The table below gives the gap between filled and empty levels and defect formation energy of 8 point defects in crystals that contain nitrogen, calculated with r2SCAN in GPAW.

| crystal | crystal structure | defect | gap between filled and empty levels (eV) | defect formation energy (eV) |
|---|---|---|---|---|
| Si5GeN8 | Pm | Ge-on-Si antisite (site 4 of 5), cell of 28 atoms | 4.6 | 2.595 |
| InAlN2 | P3m1 | Al-on-In antisite, cell of 36 atoms | 1.6 | −3.329 |
| SiGe4SnN8 | C2/m | Si-on-Ge antisite (6-fold site), cell of 28 atoms | 1.9 | −2.108 |
| MgSnN2 | R3m | N vacancy (next to 3 Mg and 1 Sn), cell of 27 atoms | 0.0 | 1.070 |
| Ge3Sn3N8 | P-6 | N vacancy (next to 2 Ge and 1 Sn), cell of 27 atoms | 0.0 | 1.895 |
| AlN | wurtzite | H interstitial, cell of 37 atoms | 0.9 | 3.032 |
| Ta2NbN3 | R32 | N vacancy, cell of 23 atoms | 0.0 | 5.060 |
| Y3ScIn2N6 | Pmmm | N vacancy (next to 4 In and 2 Y), cell of 23 atoms | 0.0 | 1.624 |

No clear pattern links the gap between filled and empty levels to the defect formation energy in these data. The defect formation energy ranges from −3.329 eV for the Al-on-In antisite in InAlN2 to 5.060 eV for the N vacancy in Ta2NbN3.